This table lists the elastic constant C33, elastic constant C44, elastic constant C13 and density of 10 crystals of space group P3m1. All values were calculated with LDA in GPAW 26.7.0.

| crystal | C33 (GPa) | C44 (GPa) | C13 (GPa) | density (g/cm³) |
|---|---|---|---|---|
| B2PN | 691.99 | 173.6 | 68.8 | 3.249 |
| AlGa2P3 | 178.61 | 44.9 | 47.9 | 3.574 |
| Al3SbP2 | 149.37 | 34.0 | 40.7 | 3.240 |
| AlTlAsP | 136.85 | 25.3 | 37.9 | 5.802 |
| GaAlAs2 | 158.95 | 33.3 | 36.6 | 4.579 |
| Cd2TeSe | 85.34 | 12.8 | 36.6 | 6.026 |
| Mg3Te2Se | 68.59 | 11.0 | 29.4 | 3.785 |
| MgCdTe2 | 66.83 | 11.2 | 27.0 | 5.018 |
| Al2InSb3 | 97.64 | 24.3 | 26.4 | 4.947 |
| HfSeS | 45.50 | 13.1 | 8.4 | 7.273 |

Of all crystals here, HfSeS has the highest density: 7.273 g/cm³. Al3SbP2 has the lowest density: 3.240 g/cm³. Compare the elastic constant C33 with the density. On the whole, a higher elastic constant C33 comes with a lower density. Take AlTlAsP and Mg3Te2Se. The elastic constant C33 of AlTlAsP is higher, 136.85 GPa against 68.59 GPa. But its density is higher, 5.802 g/cm³ against 3.785 g/cm³. Also look at AlGa2P3 and Al3SbP2. With 178.61 GPa, AlGa2P3 has a higher elastic constant C33 than Al3SbP2, which has 149.37 GPa. The density does not follow. It is 3.574 g/cm³ for AlGa2P3 and 3.240 g/cm³ for Al3SbP2. So the density of AlGa2P3 is higher. The mean density is 5.695 g/cm³ for the 3 crystals that contain selenium. It is 4.344 g/cm³ for all the others.